Table of calculated distance to the site's neighbours and maximum gap near the Fermi level for indium-doped crystals that contain carbon

The following table summarizes the distance to the site's neighbours and maximum gap near the Fermi level calculated for 11 indium-doped crystals that contain carbon, where every calculation used PBE in VASP.

| crystal | crystal structure | defect | mean distance to neighbours (Å) | max. gap near the Fermi level (eV) |
|---|---|---|---|---|
| Si3GeC4 | P-43m | In-doped, cell of 32 atoms | 2.152 | 1.646 |
| HfSiC2 | R3m | In-doped, +2.25% biaxial strain in the (0001) plane, cell of 28 atoms | 2.330 | 1.365 |
| Si5SnC6 | P3m1 | In-doped, cell of 36 atoms | 2.190 | 1.317 |
| SiSnC2 | R3m | In-doped, cell of 28 atoms | 2.260 | 1.264 |
| SiC | I-4m2 | In-doped, −1.2% biaxial strain in the (001) plane, cell of 32 atoms | 2.135 | 1.109 |
| Si4SnC5 | R3m | In-doped, cell of 40 atoms | 2.146 | 0.930 |
| SiPbC2 | P-4m2 | In-doped, cell of 32 atoms | 2.251 | 0.848 |
| HfTiSi2C4 | P3m1 | In-doped, cell of 32 atoms | 2.228 | 0.741 |
| TiSi3C4 | P3m1 | In-doped, cell of 32 atoms | 2.155 | 0.473 |
| Si3SnC4 | R3m | In-doped, cell of 32 atoms | 2.151 | 0.414 |
| HfC | zinc blende | In-doped, cell of 32 atoms | 2.300 | 0.358 |

The distance to the site's neighbours does not follow the maximum gap near the Fermi level in any evident way across this set. The largest distance to the site's neighbours in the table is found for In-doped HfSiC2, at 2.330 Å, and the smallest for In-doped SiC, at 2.135 Å. A mean distance to the site's neighbours of 2.286 Å is found for the 3 crystals that contain hafnium, against 2.180 Å for the remaining crystals.